**Crystals that contain molybdenum: calculated formation energy, volume per atom and density of states near the Fermi level**

Here we present formation energy, volume per atom and density of states near the Fermi level for 16 crystals that contain molybdenum, all calculated with WC in SIESTA.

| crystal | structure | formation energy (eV/atom) | volume per atom (Å³) | DOS within 0.2 eV of the Fermi level (states/eV per atom) |
|---|---|---|---|---|
| NbMo3N4 | P2/m | -0.970 | 10.107 | 0.479 |
| TaMo2N3 | P-62m | -1.006 | 10.263 | 0.534 |
| ZrMo3N4 | P2/m | -1.053 | 10.416 | 0.435 |
| VMoN | Imma | -0.866 | 11.125 | 0.507 |
| Na2TiMoO6 | P4/mmm | -2.481 | 11.480 | 0.084 |
| TiMoN | Imma | -1.098 | 11.886 | 0.622 |
| TiMoN | I4_1md | -1.092 | 11.895 | 0.772 |
| ReMoO6 | P4mm | -1.895 | 13.513 | 0.158 |
| TiNbMoSi6 | P2 | -0.607 | 13.939 | 0.337 |
| MoP | WC type | -0.734 | 14.323 | 0.388 |
| MoP | P6_3/mmc | -0.714 | 14.329 | 0.436 |
| HfTiMoSi6 | P2 | -0.591 | 14.354 | 0.266 |
| ZrTiMoSi6 | P2 | -0.597 | 14.503 | 0.270 |
| AgMo3 | Cu3Au type | 0.398 | 15.547 | 0.610 |
| TaMo4 | Fmmm | -0.061 | 15.883 | 0.519 |
| WMoO5 | I4mm | -1.979 | 17.557 | 0.389 |

The volume per atom does not follow the density of states near the Fermi level in any obvious way here. At the two ends of the density of states near the Fermi level range sit TiMoN (I4_1md), with 0.772 states/eV per atom, and Na2TiMoO6, with 0.084 states/eV per atom.